# Lattice parameter b, volume per atom, lattice parameter c and maximum zone-centre phonon frequency without LO shift computed for crystals of space group C222 that contain iridium

Listed below are the lattice parameter b, volume per atom, lattice parameter c and maximum zone-centre phonon frequency without LO shift of 6 crystals of space group C222 that contain iridium. All values were calculated with MACE-MPA-0 using MACE 0.3.16.

```json
[
  {"crystal": "Al8CoNiIr2", "b (Å)": 8.311, "volume per atom (Å³)": 15.2, "c (Å)": 8.314, "max. phonon at Γ, no LO shift (cm⁻¹)": 357},
  {"crystal": "Al8NiRhIr2", "b (Å)": 8.370, "volume per atom (Å³)": 15.9, "c (Å)": 8.362, "max. phonon at Γ, no LO shift (cm⁻¹)": 358},
  {"crystal": "Al8CuPtIr2", "b (Å)": 8.426, "volume per atom (Å³)": 15.7, "c (Å)": 8.444, "max. phonon at Γ, no LO shift (cm⁻¹)": 326},
  {"crystal": "Al8NiAgIr2", "b (Å)": 8.465, "volume per atom (Å³)": 15.7, "c (Å)": 8.445, "max. phonon at Γ, no LO shift (cm⁻¹)": 335},
  {"crystal": "Al8Cu2PtIr", "b (Å)": 8.532, "volume per atom (Å³)": 15.5, "c (Å)": 8.529, "max. phonon at Γ, no LO shift (cm⁻¹)": 332},
  {"crystal": "Hf2CoIr3Si4", "b (Å)": 9.743, "volume per atom (Å³)": 15.0, "c (Å)": 5.554, "max. phonon at Γ, no LO shift (cm⁻¹)": 509}
]
```

A tendency is seen for the lattice parameter c to be smaller in crystals whose maximum zone-centre phonon frequency without LO shift is higher. Al8NiRhIr2 does not follow this tendency. Compared with Al8CoNiIr2, it has the higher maximum zone-centre phonon frequency without LO shift (358 cm⁻¹ against 357 cm⁻¹), but the larger lattice parameter c (8.362 Å against 8.314 Å). The highest maximum zone-centre phonon frequency without LO shift in the table is found for Hf2CoIr3Si4 (509 cm⁻¹), the lowest for Al8CuPtIr2 (326 cm⁻¹).